Values of density, degree of spin polarisation near the Fermi level and maximum atomic spin moment for crystals of space group P4/mmm

The following table covers 8 crystals of space group P4/mmm. It shows their calculated density, degree of spin polarisation near the Fermi level and maximum atomic spin moment, obtained with PBE in VASP. The mean atomic mass follows from the formula alone. No calculation of the crystal is needed for it.

| crystal | density (g/cm³) | degree of spin polarisation (%) | max. spin moment of an atom (μB) | mean atomic mass (u) |
|---|---|---|---|---|
| FeNi2Mo | 9.077 | 28 | 2.7 | 67.3 |
| MnFeBi2O6 | 8.910 | 42 | 3.2 | 62.5 |
| Fe5Co4Ni | 8.275 | 68 | 2.8 | 57.4 |
| Al3Co2Rh | 6.804 | 32 | 0.2 | 50.3 |
| Fe2Co2N | 7.669 | 47 | 2.4 | 48.7 |
| Sr2TiTaSe6 | 5.585 | 10 | 0.1 | 87.8 |
| Mn2HgSi | 9.817 | 44 | 2.4 | 84.6 |
| PrAlSO2 | 5.541 | 100 | 1.9 | 46.4 |

- On the whole, a larger maximum atomic spin moment goes with a higher density in this table. A few crystals may not follow this.
- Fe5Co4Ni and Mn2HgSi go against this tendency. Fe5Co4Ni has the larger maximum atomic spin moment of the two (2.8 μB and 2.4 μB), but its density of 8.275 g/cm³ is lower than that of Mn2HgSi, which is 9.817 g/cm³.
- For the density, the two ends of the range are Mn2HgSi and PrAlSO2. Mn2HgSi sits at the top with 9.817 g/cm³, and PrAlSO2 sits at the bottom with 5.541 g/cm³.
- It helps to look at a subset. Among the crystals, 4 contain iron. Their mean density is 8.483 g/cm³, against 6.937 g/cm³ for the remaining ones.

PBE usually gives volumes slightly larger than measured ones. The densities are therefore slightly too low.